# Table of mean nearest-neighbour distance, ionisation energy, band gap and electron affinity for films that contain lanthanum

The table below lists 8 films that contain lanthanum with their mean nearest-neighbour distance, ionisation energy, band gap and electron affinity, all calculated with PBE in CP2K.

```
crystal           crystal structure                    film  mean nearest-neighbour distance (Å)  ionisation energy (eV)  band gap (eV)  electron affinity (eV)
LaCuO2(11-20)                  R-3m                   9.6 Å                                 1.96                     3.5          2.007                    1.52
LaLu2AlO6(11-20)                  –  8 Å, Al at the surface                                 1.96                     6.7          3.639                    3.02
LaTaO4(100)                   I-4m2                   8.0 Å                                 2.00                     5.8          3.451                    2.32
LaLu2YO6(11-20)                   –   8 Å, Y at the surface                                 2.17                     4.4          2.578                    1.79
LaLuO3(11-20)                     –  8 Å, La at the surface                                 2.19                     4.1          2.757                    1.29
NaLaO2(001)                I4_1/amd                  11.4 Å                                 2.40                     3.3          2.259                    1.04
La2O3(0001)                   P-3m1                  18.1 Å                                 2.45                     5.5          3.948                    1.59
LaCl3(0001)                  P6_3/m                   8.7 Å                                 2.82                     7.2          4.507                    2.65
```

NaLaO2(001) sits at the low end with an ionisation energy of 3.3 eV, and LaCl3(0001) at the high end with 7.2 eV. There is a tendency for the ionisation energy to be higher where the electron affinity is larger. The trend breaks for LaCuO2(11-20) and LaLuO3(11-20). Although LaCuO2(11-20) has the larger electron affinity of the two (1.52 eV and 1.29 eV), its ionisation energy is lower, at 3.5 eV against 4.1 eV.